Values of mean nearest-neighbour distance and surface energy across films that contain tantalum

We ran PET-OMAD-S calculations in UPET on 8 films that contain tantalum and collected their mean nearest-neighbour distance and surface energy in the table below.

```
crystal        crystal structure    film  mean nearest-neighbour distance (Å)  surface energy (J/m²)
TaVO5(010)                P2_1/m   3.7 Å                               1.7644                   0.53
LaTaO4(110)               Cmc2_1   7.6 Å                               1.9915                   0.64
ZrTaN(100)                P4/nmm   7.7 Å                               2.1282                   2.26
TaB(001)               rock salt  11.5 Å                               2.2414                   2.28
TaNb(010)                   Cmmm   9.3 Å                               2.7753                   2.31
ZrTaN2(11-20)              P-6m2   7.7 Å                               2.1076                   2.60
TaV(100)                    Cmmm   6.4 Å                               2.5756                   2.74
Ta2Be(101)                I4/mcm   3.8 Å                               2.3748                   2.91
```

On the whole, the mean nearest-neighbour distance goes up as the surface energy goes up. Expect some exceptions. For ZrTaN2(11-20) and TaB(001) the rule breaks down. The surface energy is 2.60 J/m² for ZrTaN2(11-20) and 2.28 J/m² for TaB(001), while the mean nearest-neighbour distance is 2.1076 Å for ZrTaN2(11-20) and 2.2414 Å for TaB(001), so the mean nearest-neighbour distance of ZrTaN2(11-20) is smaller. TaB(001) and TaNb(010) have nearly the same surface energy, 2.28 J/m² and 2.31 J/m², but clearly different values of the mean nearest-neighbour distance, 2.2414 Å and 2.7753 Å. Of all the entries, TaNb(010) has the largest mean nearest-neighbour distance, at 2.7753 Å, and TaVO5(010) has the smallest, at 1.7644 Å.